### Calculated elastic constant C13, density and elastic constant C12 for crystals of space group R3m that contain arsenic

Calculations with SevenNet-l3i5+D3(BJ) in SevenNet 0.13.0 gave the elastic constant C13, density and elastic constant C12 for 13 crystals of space group R3m that contain arsenic, which are tabulated below.

| crystal | C13 (GPa) | density (g/cm³) | C12 (GPa) |
|---|---|---|---|
| AlAsO3 | 40.67 | 4.409 | 115.2 |
| Al2AsP | 52.08 | 3.108 | 67.4 |
| Al5AsP4 | 53.61 | 2.682 | 66.7 |
| Al5As3P2 | 51.14 | 3.240 | 64.7 |
| AlGaSbAs | 39.84 | 4.789 | 47.5 |
| In5AsP4 | 39.51 | 4.905 | 45.0 |
| Al2In3As3P2 | 39.01 | 4.537 | 42.1 |
| Ga3In2As4N | 39.01 | 5.560 | 41.4 |
| Ga3In4As7 | 37.80 | 5.414 | 40.3 |
| Al4In4Sb4As3P | 40.02 | 4.763 | 40.2 |
| Ga3In2SbAs4 | 38.88 | 5.422 | 39.2 |
| Al4In4Sb4AsP3 | 37.18 | 4.555 | 37.5 |
| Cd2AsI | 16.47 | 5.438 | 34.3 |

The calculations placed Ga3In2As4N at the top of the range in density, with 5.560 g/cm³, and Al5AsP4 at the bottom, with 2.682 g/cm³. A higher density was, as a rule, accompanied by a lower elastic constant C13. Against this tendency, the density of Ga3In2As4N (5.560 g/cm³) exceeded that of Al4In4Sb4AsP3 (4.555 g/cm³), while the elastic constant C13 of Ga3In2As4N, at 39.01 GPa, was higher than that of Al4In4Sb4AsP3, at 37.18 GPa. A mean density of 4.010 g/cm³ was found for the 8 crystals that contain aluminium, and one of 5.348 g/cm³ for the rest. The elastic constant C13 of Ga3In2SbAs4 (38.88 GPa) and that of Cd2AsI (16.47 GPa) differed clearly, although their density was nearly the same, at 5.422 g/cm³ and 5.438 g/cm³.